The table lists the ionisation energy and electron affinity of 12 films with (110) faces. All values were calculated with PBEsol in Quantum ESPRESSO 7.5. The structures used here were not relaxed with the same method. Their relaxation had been done with PBE.

| crystal | crystal structure | film | ionisation energy (eV) | electron affinity (eV) |
|---|---|---|---|---|
| CsH(110) | CsCl type | 10.9 Å | 2.86 | 0.7 |
| PbSe(110) | rock salt | 10.9 Å | 4.54 | 4.5 |
| BSb(110) | zinc blende | 7.5 Å | 4.78 | 4.6 |
| HgTe(110) | zinc blende | 7.1 Å | 5.01 | 4.3 |
| InP(110) | zinc blende | 16.9 Å | 5.18 | 4.3 |
| InCuSe2(110) | I-42d | 6.2 Å | 5.22 | 4.4 |
| GaP(110) | zinc blende | 11.7 Å | 5.34 | 4.2 |
| HgSe(110) | zinc blende | 6.6 Å | 5.37 | 4.8 |
| Cd5Te3S2(110) | – | 12 Å, S at the surface | 5.45 | 4.7 |
| MgO(110) | zinc blende | 9.8 Å | 5.59 | 2.8 |
| AlP(110) | zinc blende | 17.5 Å | 5.70 | 4.6 |
| BN(110) | zinc blende | 5.1 Å | 6.52 | 4.1 |

Among these crystals, the electron affinity is largest for HgSe(110) (4.8 eV). It is smallest for CsH(110) (0.7 eV). In this table, the electron affinity and the ionisation energy show no clear relation.